The table below gives the effective electron mass and band gap of 10 crystals of four elements, as calculated with vdW-DF-C09 in SIESTA. Structural relaxation preceded these calculations and was carried out with PBE.

| crystal | structure | electron mass (mₑ) | band gap (eV) |
|---|---|---|---|
| LaYAl2O6 | R32 | 1.287 | 4.5 |
| KLiNb2O6 | R3 | 0.957 | 2.5 |
| Y3Sc4InN8 | Pm | 0.257 | 0.4 |
| ZrSi4GeN8 | Pm | 0.740 | 2.6 |
| La2LuAlO6 | Pm | 0.505 | 3.6 |
| LaYSc2O6 | R32 | 0.853 | 3.9 |
| Al5GaAs5P | Pm | 0.320 | 1.4 |
| Zn2Al3GaO8 | Cm | 0.288 | 2.2 |
| Y2Al5BN8 | P3m1 | 0.336 | 1.6 |
| La3BiCl4O4 | I4mm | 0.702 | 3.8 |

The effective electron mass generally increases with the band gap. Where the band gap is larger, the effective electron mass is for the most part larger too. An exception is found in La3BiCl4O4 and KLiNb2O6. The band gap of La3BiCl4O4 is larger (3.8 eV against 2.5 eV), but its effective electron mass, at 0.702 mₑ, is smaller than that of KLiNb2O6, at 0.957 mₑ.